**Heat capacity at 300 K, elastic constant C33, elastic constant C12 and elastic constant C13 for a set of crystals of three elements**

Calculations with PBEsol, carried out in VASP, provide the heat capacity at 300 K, elastic constant C33, elastic constant C12 and elastic constant C13 of the 14 crystals of three elements listed in the table below.

| crystal | isobaric heat capacity at 300 K (J/(K·mol of atoms)) | C33 (GPa) | C12 (GPa) | C13 (GPa) |
|---|---|---|---|---|
| Cd4Te3Se (P-4m2) | 24.35 | 53.93 | 26.85 | 38 |
| In4BiP3 (I-42m) | 23.25 | 78.35 | 44.33 | 45 |
| NaZnP (P4/nmm) | 23.95 | 80.19 | 18.72 | 25 |
| Mg4GeSn (P4/mmm) | 23.84 | 91.45 | 27.27 | 28 |
| AlCuSe2 (I-42d) | 23.05 | 98.49 | 59.70 | 62 |
| Ga4SbAs3 (I-42m) | 23.50 | 100.74 | 45.73 | 46 |
| Al4Sb3As (P3m1) | 22.69 | 117.51 | 38.77 | 29 |
| Y3GaN4 (P-4m2) | 20.01 | 126.33 | 78.71 | 115 |
| Al2SbP (R-3m) | 23.94 | 135.38 | 69.09 | 59 |
| ZrTi3H8 (I4/mmm) | 9.51 | 164.59 | 157.24 | 122 |
| InBO3 (R-3c) | 16.21 | 185.29 | 139.56 | 114 |
| ZrSiC2 (P3m1) | 17.17 | 226.38 | 93.85 | 132 |
| Al2NiCu (P-6m2) | 23.28 | 286.78 | 91.60 | 94 |
| Al2NiRu (P4/mmm) | 22.63 | 335.58 | 140.09 | 126 |

- The highest heat capacity at 300 K in the table belongs to Cd4Te3Se, at 24.35 J/(K·mol of atoms), while the lowest is that of ZrTi3H8, at 9.51 J/(K·mol of atoms).
- The heat capacity at 300 K and the elastic constant C12 tend to move in opposite directions: crystals with a higher heat capacity at 300 K mostly show a lower elastic constant C12.
- The tendency does not hold for Al2SbP and Al4Sb3As. The heat capacity at 300 K is 23.94 J/(K·mol of atoms) for Al2SbP and 22.69 J/(K·mol of atoms) for Al4Sb3As, but the elastic constant C12 of Al2SbP, 69.09 GPa, is higher than the 38.77 GPa of Al4Sb3As.
- Another case of this kind concerns Al2NiCu and AlCuSe2. Of the two, Al2NiCu has the higher heat capacity at 300 K, 23.28 J/(K·mol of atoms) as opposed to 23.05 J/(K·mol of atoms), whereas its elastic constant C12 is higher: 91.60 GPa against 59.70 GPa for AlCuSe2.
- Al4Sb3As and Al2NiRu have nearly the same heat capacity at 300 K (22.69 J/(K·mol of atoms) and 22.63 J/(K·mol of atoms)), yet their elastic constant C12 differs clearly (38.77 GPa against 140.09 GPa).